The table lists the calculated lattice parameter a, density and band gap of 11 crystals with the rock-salt structure, obtained at the r2SCAN level with the unnamed code. The column of mean atomic masses derived from the formulas, not from the calculations.

| crystal | a (Å) | density (g/cm³) | band gap (eV) | mean atomic mass (u) |
|---|---|---|---|---|
| KF | 5.318 | 2.6 | 6.91 | 29.0 |
| NaCl | 5.608 | 2.2 | 5.97 | 29.2 |
| TiC | 4.328 | 4.9 | 0.00 | 29.9 |
| TiN | 4.233 | 5.4 | 0.00 | 30.9 |
| YN | 4.896 | 5.8 | 0.58 | 51.5 |
| ZrN | 4.586 | 7.2 | 0.00 | 52.6 |
| KBr | 6.608 | 2.7 | 5.07 | 59.5 |
| NaI | 6.460 | 3.7 | 4.45 | 74.9 |
| HfC | 4.641 | 12.7 | 0.00 | 95.3 |
| HfN | 4.525 | 13.8 | 0.00 | 96.2 |
| PbS | 5.974 | 7.5 | 0.69 | 119.6 |

At one end of the range was KBr, with a lattice parameter a of 6.608 Å. At the other was TiN, with 4.233 Å. The band gap and the lattice parameter a tended to go up together in this table. Not every pair followed this tendency. KF had the larger band gap (6.91 eV against 4.45 eV for NaI), yet its lattice parameter a was smaller: 5.318 Å against 6.460 Å. Among the 4 crystals that contain nitrogen, the lattice parameter a averaged 4.560 Å, against 5.562 Å among the rest.